**A comparison of ionisation energy, electron affinity and minimum direct gap in films with (001) faces**

This section looks at 15 films with (001) faces. For each of them, the ionisation energy, electron affinity and minimum direct gap were calculated with HSE06@PBE, using GPAW. For the relaxation of the crystal structures, PBEsol was used, a different method from the one behind these values.

| crystal | crystal structure | film | ionisation energy (eV) | electron affinity (eV) | minimum direct gap (eV) |
|---|---|---|---|---|---|
| YN(001) | rock salt | 9.7 Å | 3.894 | 2.5 | 1.36 |
| Si(001) | diamond | 16.3 Å, H-capped | 5.187 | 3.7 | 1.52 |
| PbI2(001) | rutile | 7.1 Å | 6.016 | 3.8 | 2.28 |
| SiGeO4(001) | P-42_1m | 11.1 Å | 7.824 | 5.0 | 2.78 |
| YGaO3(001) | C2/m | 18.1 Å | 7.901 | 4.6 | 3.25 |
| KNa2SbS4(001) | I-42m | 11.7 Å | 6.861 | 3.5 | 3.32 |
| CaSe(001) | rock salt | 5.9 Å | 5.488 | 1.9 | 3.57 |
| RbH(001) | rock salt | 11.9 Å | 4.197 | 0.7 | 4.04 |
| LiGaO2(001) | P4_12_12 | 4.8 Å | 7.399 | 3.2 | 4.24 |
| CsAgCl2(001) | – | 11 Å, Ag at the surface | 6.575 | 2.3 | 4.30 |
| ZrHfO4(001) | P2_1 | 10.4 Å | 5.772 | 1.3 | 4.52 |
| Zn2Te3O8(001) | C2/c | 11.5 Å | 7.028 | 2.2 | 4.87 |
| Ba2Ca3Cl10(001) | – | 10 Å, Ba at the surface | 6.322 | 1.0 | 5.33 |
| CsCl(001) | rock salt | 13.8 Å | 6.793 | 0.9 | 5.96 |
| LiF(001) | rock salt | 10.0 Å | 9.443 | 0.7 | 8.84 |

In most cases, a crystal with a larger minimum direct gap has a smaller electron affinity. YGaO3(001) departs from this tendency: its minimum direct gap is larger than that of YN(001) (3.25 eV against 1.36 eV), yet its electron affinity is larger (4.6 eV against 2.5 eV). The largest minimum direct gap is found for LiF(001) and the smallest for YN(001), with values of 8.84 eV and 1.36 eV.